Calculations with vdW-DF in SIESTA 5.4.2 gave band gap and effective electron mass for 10 crystals that contain selenium. The table collects the results. The structures used here come from an earlier relaxation with PBE+D3(BJ). The mean atomic mass is not a calculated result. It follows from the formula.

```json
[
  {"crystal": "ZrSnSeS3 (P3m1)", "band gap (eV)": 0.45, "electron mass (mₑ)": 0.45, "mean atomic mass (u)": 64.2},
  {"crystal": "Ga4Se3S (P3m1)", "band gap (eV)": 1.03, "electron mass (mₑ)": 0.14, "mean atomic mass (u)": 68.5},
  {"crystal": "Ga3InSe3S (P3m1)", "band gap (eV)": 0.82, "electron mass (mₑ)": 0.13, "mean atomic mass (u)": 74.1},
  {"crystal": "Mo2TeSeS2 (Pm)", "band gap (eV)": 0.38, "electron mass (mₑ)": 0.71, "mean atomic mass (u)": 77.1},
  {"crystal": "As2Se3 (P2_1/c)", "band gap (eV)": 1.00, "electron mass (mₑ)": 0.51, "mean atomic mass (u)": 77.4},
  {"crystal": "Ga2In2Se3S (P3m1)", "band gap (eV)": 0.66, "electron mass (mₑ)": 0.12, "mean atomic mass (u)": 79.8},
  {"crystal": "WMoSe2S2 (P-6m2)", "band gap (eV)": 0.59, "electron mass (mₑ)": 0.67, "mean atomic mass (u)": 83.6},
  {"crystal": "In2SeS (P-3m1)", "band gap (eV)": 0.63, "electron mass (mₑ)": 0.11, "mean atomic mass (u)": 85.2},
  {"crystal": "Ga3InTe2Se2 (P3m1)", "band gap (eV)": 0.42, "electron mass (mₑ)": 0.08, "mean atomic mass (u)": 92.1},
  {"crystal": "WMoSe4 (P-6m2)", "band gap (eV)": 0.85, "electron mass (mₑ)": 0.55, "mean atomic mass (u)": 99.3}
]
```

In this table the effective electron mass and the mean atomic mass show no clear relation. The effective electron mass is largest for Mo2TeSeS2 (0.71 mₑ). It is smallest for Ga3InTe2Se2 (0.08 mₑ). In the table, 3 crystals contain molybdenum. Their mean effective electron mass is 0.64 mₑ, against 0.22 mₑ for the rest. Not every crystal listed here is known to be makeable. Some exist only as calculated structures.